The following table gives 8 crystals of two elements together with their Young's modulus, bulk modulus, elastic constant C44 and volume per atom, as obtained from PBEsol calculations run in Quantum ESPRESSO 7.5.

```
crystal               Young's modulus (GPa)  bulk modulus (GPa)  C44 (GPa)  volume per atom (Å³)
V3Pt (Pm-3n)                          278.7               241.3         87                  13.4
WSi2 (P6_222)                         389.5               236.2        147                  13.3
CdS (zinc blende)                      48.0                61.3         26                  24.8
AgBr (zinc blende)                     11.2                36.5          6                  29.0
NiCu2 (fluorite)                       21.0               137.8         13                  13.0
Ga2Hg (antifluorite)                    8.6                52.2          5                  21.7
Al5Mo (P6_322)                        238.4               127.1        109                  15.1
RbH (rock salt)                        22.0                12.4          8                  26.0
```

AgBr stands out with the largest volume per atom in the table (29.0 Å³), while the smallest volume per atom belongs to NiCu2 (13.0 Å³). The volume per atom runs against the bulk modulus here. In most pairs of crystals, the one with the higher bulk modulus has the smaller volume per atom. Not every pair follows this pattern. Compare V3Pt and NiCu2: V3Pt has the higher bulk modulus, 241.3 GPa to 137.8 GPa, and still its volume per atom, 13.4 Å³, is larger than the 13.0 Å³ of NiCu2.